## Calculated band gaps of crystals of space group Fm-3m

For 8 crystals of space group Fm-3m, the band gaps were calculated with LDA using FLEUR, and the results are collected in the following table. Prior to the calculations reported here, each structure was relaxed with PBE. As for the mean atomic mass, it follows from the formula rather than from the calculations.

```json
[
  {"crystal": "K2SiF6", "band gap (eV)": 6.84, "mean atomic mass (u)": 24.47},
  {"crystal": "MgPb2TeO6", "band gap (eV)": 2.09, "mean atomic mass (u)": 66.23},
  {"crystal": "Sr2AlSbO6", "band gap (eV)": 1.77, "mean atomic mass (u)": 42.00},
  {"crystal": "Cs2AlCuCl6", "band gap (eV)": 0.55, "mean atomic mass (u)": 56.90},
  {"crystal": "Ba2NiMoO6", "band gap (eV)": 0.44, "mean atomic mass (u)": 52.53},
  {"crystal": "RuMo3", "band gap (eV)": 0.00, "mean atomic mass (u)": 97.23},
  {"crystal": "Ni3Pt", "band gap (eV)": 0.00, "mean atomic mass (u)": 92.79},
  {"crystal": "Ni3Sb", "band gap (eV)": 0.00, "mean atomic mass (u)": 74.46}
]
```

- A mean band gap of 0.15 eV is found for the 3 crystals that contain nickel, compared with 2.25 eV for the others.
- A tendency can be seen for the mean atomic mass to be lower in crystals whose band gap is larger.
- MgPb2TeO6 and Ba2NiMoO6 run against this tendency: the band gap of MgPb2TeO6 is larger (2.09 eV against 0.44 eV), yet its mean atomic mass is higher (66.23 u against 52.53 u).

Band gaps calculated with LDA are usually smaller than measured ones. Whether all of these crystals can actually be made is not shown by calculations of this kind, and some of them exist only on paper.